# Calculated values of distance to the site's neighbours and substitution energy for point defects in crystals that contain selenium

For 13 point defects in crystals that contain selenium, the distance to the site's neighbours and substitution energy were calculated with PET-OMAD-S, using UPET 0.3.1. The results are collected in the following table.

| crystal | crystal structure | defect | mean distance to neighbours (Å) | substitution energy (eV) |
|---|---|---|---|---|
| TlMo3Se3 | P6_3/m | Ag-doped, cell of 28 atoms | 3.46 | 1.3 |
| Cu4SeO | P-43m | Br-doped, cell of 24 atoms | 2.25 | 1.3 |
| Bi2Sb2Te3Se3 | C2/m | P-doped, cell of 30 atoms | 2.69 | 1.0 |
| InCuSe2 | P-4m2 | Pb-doped, cell of 32 atoms | 2.84 | 0.9 |
| WSe2 | – | P-doped, sheet, cell of 36 atoms | 2.44 | 0.8 |
| Cu3SbSe4 | Pmn2_1 | P-doped, cell of 32 atoms | 2.29 | 0.5 |
| HfSeS | – | I-doped, sheet, cell of 27 atoms | 2.98 | 0.2 |
| ZnCu2SiSe4 | I-4 | Al-doped, cell of 32 atoms | 2.42 | 0.1 |
| GeSe2 | – | Sb-doped, sheet, cell of 36 atoms | 2.67 | 0.1 |
| ZnCdSeS | P3m1 | Br-doped, cell of 36 atoms | 2.74 | 0.0 |
| CdHg3Se4 | P-42m | Ga-doped, −0.5% biaxial strain in the (001) plane, cell of 32 atoms | 2.46 | -0.8 |
| Cu2ZnSnSe4 | I-4 | Lu-doped, cell of 32 atoms | 2.64 | -2.0 |
| K2Ag8Te3Se3 | Pmm2 | Ba-doped, cell of 32 atoms | 3.88 | -2.1 |

Although P-doped Bi2Sb2Te3Se3 and Lu-doped Cu2ZnSnSe4 hardly differed in distance to the site's neighbours (2.69 Å against 2.64 Å), they differed clearly in substitution energy, which was 1.0 eV for P-doped Bi2Sb2Te3Se3 and -2.0 eV for Lu-doped Cu2ZnSnSe4. Between the distance to the site's neighbours and the substitution energy, no clear relation could be made out for these crystals.